**Calculated Poisson's ratio, volume per atom and elastic constant C12 of crystals of space group I4/mmm that contain niobium**

In the table, 11 crystals of space group I4/mmm that contain niobium are listed together with their Poisson's ratio, volume per atom and elastic constant C12, obtained from PBEsol calculations performed in the unnamed plane-wave code.

```
crystal   Poisson's ratio  volume per atom (Å³)  C12 (GPa)
Nb7V                 0.42                16.971      189.2
TaNb6                0.42                17.533      143.6
Nb8In                0.39                17.942      164.5
Nb2Ru                0.38                16.183      244.7
NbAl5Pt2             0.30                15.188       85.5
BaNbSb2              0.28                28.908       65.2
ZrNb2CN2             0.27                11.168      264.5
Nb4CN2               0.27                11.915      109.5
Nb2VCN2              0.24                10.114      287.9
Ta3NbC4              0.22                10.959      106.9
NbAl3                0.18                15.658      101.0
```

The smallest volume per atom was calculated for Nb2VCN2, 10.114 Å³, whereas BaNbSb2 reaches the largest volume per atom in the set, 28.908 Å³. When the crystals are compared in pairs, the one with the larger volume per atom usually also has the higher Poisson's ratio. This does not hold for BaNbSb2 compared with Nb7V. With a larger volume per atom, 28.908 Å³ versus 16.971 Å³, BaNbSb2 nonetheless has a lower Poisson's ratio, 0.28 versus 0.42. Separating the 4 crystals that contain carbon from the others gives mean volumes per atom of 11.039 Å³ and 18.340 Å³, respectively.